Band gap and effective hole mass, computed for crystals of space group R-3m

Here are 9 crystals of space group R-3m, and for each one we've got the band gap and effective hole mass, computed with LDA using GPAW. The atomic positions and cells were relaxed with PBE first. One thing to remember about LDA: its band gaps are usually on the small side compared with measurements.

\begin{tabular}{lrr}
\hline
crystal & band gap (eV) & hole mass (mₑ) \\
\hline
SnPbCl4 & 2.832 & 1.5 \\
MgZnO2 & 2.365 & 1.1 \\
SrMgBr4 & 2.267 & 1.2 \\
ScInN2 & 1.765 & 0.4 \\
Mg2Al3InS8 & 1.577 & 1.2 \\
Mg2AlIn3S8 & 1.434 & 0.7 \\
YInN2 & 1.428 & 0.6 \\
BP & 0.691 & 0.3 \\
Li2NbCo3O8 & 0.634 & 2.7 \\
\hline
\end{tabular}

If you try to line up band gap against effective hole mass here, no pattern really shows up. The largest effective hole mass in the table belongs to Li2NbCo3O8, at 2.7 mₑ, and the smallest to BP, at 0.3 mₑ.